Below are the density of states near the Fermi level, net spin moment per atom and degree of spin polarisation near the Fermi level of 9 crystals of space group Cmmm. We calculated them with LDA (VWN), using FLEUR. The geometries come from an earlier relaxation with PBE. One column is different: the mean atomic mass is taken from the formula, not from the calculations.

```
crystal   DOS within 0.2 eV of the Fermi level (states/eV per atom)  net moment per atom (μB)  mean atomic mass (u)  degree of spin polarisation (%)
FeRu                                                            1.4                      1.52                    78                             3.39
GaFe2B2                                                         0.5                      0.49                    41                             8.64
Mn2AlB2                                                         0.7                      0.07                    32                             9.68
Fe5Pt                                                           0.7                      2.28                    79                            38.45
TaRuO4                                                          0.7                      0.12                    58                            39.75
CoCu2Ag                                                         0.9                      0.37                    73                            65.67
CoNiCu2                                                         1.3                      0.50                    61                            66.47
Fe4Co3Ni                                                        1.1                      2.09                    57                            71.50
NbVO4                                                           0.6                      0.30                    35                            82.69
```

- Of all the crystals here, Fe5Pt has the largest net spin moment per atom: 2.28 μB. At the other end sits Mn2AlB2, with 0.07 μB.
- Here net spin moment per atom and mean atomic mass mostly rise together. A larger net spin moment per atom usually comes with a higher mean atomic mass.
- Fe4Co3Ni and CoCu2Ag break the pattern. With 2.09 μB against 0.37 μB, Fe4Co3Ni has the larger net spin moment per atom. Its mean atomic mass of 57 u is lower than the 73 u of CoCu2Ag.
- Likewise, compare GaFe2B2 with TaRuO4. With 0.49 μB, GaFe2B2 has the larger net spin moment per atom, while TaRuO4 has 0.12 μB. Still, the mean atomic mass of GaFe2B2 is lower: 41 u, whereas TaRuO4 has 58 u.
- 4 crystals in the table contain iron. Their mean net spin moment per atom is 1.59 μB. The rest average 0.27 μB.